**Table of Fermi velocity and lattice parameter a for crystals of space group Fm-3m**

Listed below are the Fermi velocity and lattice parameter a of 7 crystals of space group Fm-3m. All values were obtained from revTPSS calculations in VASP 6.6.1.

```
crystal  mean Fermi velocity (×10⁵ m/s)  a (Å)
Li3Ag                              7.43   6.42
Li3Au                              7.26   6.25
Ca3Ga                              3.88   7.83
TiCu3                              3.34   5.84
Ca3In                              4.10   8.01
Li3Pb                              8.36   6.68
Ca3Al                              3.98   7.91
```

The highest Fermi velocity in the table is found for Li3Pb, with 8.36 ×10⁵ m/s. The lowest Fermi velocity is that of TiCu3, with 3.34 ×10⁵ m/s. No clear relation between the lattice parameter a and the Fermi velocity is apparent in this table. For Ca3Al 3.98 ×10⁵ m/s, Ca3Ga 3.88 ×10⁵ m/s, Ca3In 4.10 ×10⁵ m/s, the Fermi velocity does not vary monotonically with the position of the exchanged element in its group.